## Films that contain iron and their computed maximum atomic spin moment and density of states near the Fermi level

Below are maximum atomic spin moment and density of states near the Fermi level of 6 films that contain iron. They come from PBE calculations run in GPAW. The geometries used here were relaxed with LDA first.

| crystal | crystal structure | film | max. spin moment of an atom (μB) | DOS within 0.2 eV of the Fermi level (states/eV per atom) |
|---|---|---|---|---|
| Fe4Ni3Ru2(10-10) | – | 10 Å, Ru at the surface | 2.35 | 1.4 |
| FeCo(110) | – | 12 Å, Fe at the surface | 2.80 | 0.7 |
| Fe2Ni(10-10) | – | 10 Å, Fe at the surface | 2.66 | 1.2 |
| Al2Fe4Ni3(10-10) | – | 10 Å, Al at the surface | 2.19 | 1.0 |
| FeCoRuSi(110) | F-43m | 8.0 Å | 2.83 | 0.7 |
| Fe2Co3Pt(110) | – | 12 Å, Pt at the surface | 2.71 | 0.8 |

Of all entries, FeCoRuSi(110) has the largest maximum atomic spin moment (2.83 μB). Al2Fe4Ni3(10-10) has the smallest (2.19 μB). The density of states near the Fermi level and the maximum atomic spin moment tend to move in opposite directions.

Fe4Ni3Ru2(10-10) and Al2Fe4Ni3(10-10) go against the tendency. The density of states near the Fermi level is higher for Fe4Ni3Ru2(10-10), at 1.4 states/eV per atom against 1.0 states/eV per atom. Its maximum atomic spin moment is still larger, at 2.35 μB against 2.19 μB. Averaged over the 3 crystals that contain nickel, the maximum atomic spin moment is 2.40 μB. The remaining crystals give 2.78 μB.